# Computed interlayer binding energy, minimum direct gap and mean nearest-neighbour distance in sheets that contain selenium

For this exercise I calculated the interlayer binding energy, minimum direct gap and mean nearest-neighbour distance of 7 sheets that contain selenium with PBE+D3(BJ), running GPAW, and collected the results in the table below.

```
crystal                    form  binding energy of the two layers (J/m²)  minimum direct gap (eV)  mean nearest-neighbour distance (Å)
Al2SeS     parallel, Se over Al                                   0.2720                     2.55                                2.385
Ga2SeS      parallel, S over Se                                   0.1917                     1.87                                2.419
MoSeS    turned 180°, Se over S                                   0.3563                     0.98                                2.446
ZrSeS      parallel, Se over Se                                   0.4083                     1.19                                2.598
BiSbSe3    parallel, Se over Se                                   0.2277                     0.65                                2.857
Bi2Se2S    parallel, Se over Se                                   0.2239                     0.79                                2.873
Bi2Se3     parallel, Se over Se                                   0.2209                     0.76                                2.898
```

The minimum direct gap ranges from 0.65 eV for BiSbSe3 up to 2.55 eV for Al2SeS. As a rule, where the mean nearest-neighbour distance is larger, the minimum direct gap is smaller. Compare ZrSeS with MoSeS: with mean nearest-neighbour distance values of 2.598 Å and 2.446 Å, the mean nearest-neighbour distance of ZrSeS is larger. Its minimum direct gap, however, is larger, at 1.19 eV against 0.98 eV. I split the table into the 3 crystals that contain bismuth and the remaining ones. Their mean minimum direct gaps are 0.73 eV and 1.65 eV.